The formation energy, density and lattice parameter a of 8 crystals of space group Pmmm were calculated with LAK in VASP and are tabulated below.

```json
[
  {"crystal": "Ta2Co3Ru3", "formation energy (eV/atom)": -0.014, "density (g/cm³)": 12.7, "a (Å)": 3.8047},
  {"crystal": "Ta2Ni3Ru3", "formation energy (eV/atom)": -0.263, "density (g/cm³)": 12.6, "a (Å)": 3.7496},
  {"crystal": "TaAlB4", "formation energy (eV/atom)": -0.294, "density (g/cm³)": 7.8, "a (Å)": 3.0261},
  {"crystal": "NbAlB4", "formation energy (eV/atom)": -0.313, "density (g/cm³)": 5.0, "a (Å)": 3.0461},
  {"crystal": "TaCoIrRu", "formation energy (eV/atom)": -0.319, "density (g/cm³)": 15.5, "a (Å)": 3.7895},
  {"crystal": "Hf2SiGe", "formation energy (eV/atom)": -0.336, "density (g/cm³)": 10.2, "a (Å)": 3.7819},
  {"crystal": "VAlB4", "formation energy (eV/atom)": -0.363, "density (g/cm³)": 4.2, "a (Å)": 2.9741},
  {"crystal": "ZrHf2TiO8", "formation energy (eV/atom)": -3.734, "density (g/cm³)": 7.0, "a (Å)": 3.1897}
]
```

- The lattice parameter a broadly follows the density: crystals whose density is higher mostly have a larger lattice parameter a.
- Although the density of Ta2Ni3Ru3 is higher than that of Hf2SiGe (12.6 g/cm³ against 10.2 g/cm³), its lattice parameter a is smaller (3.7496 Å against 3.7819 Å).
- Of the crystals listed, TaCoIrRu has the highest density (15.5 g/cm³) and VAlB4 the lowest density (4.2 g/cm³).
- Along VAlB4 4.2 g/cm³, NbAlB4 5.0 g/cm³, TaAlB4 7.8 g/cm³, with one element descending its group, the density grows at every step.
- The 3 crystals that contain ruthenium have a mean density of 13.6 g/cm³, the others one of 6.8 g/cm³.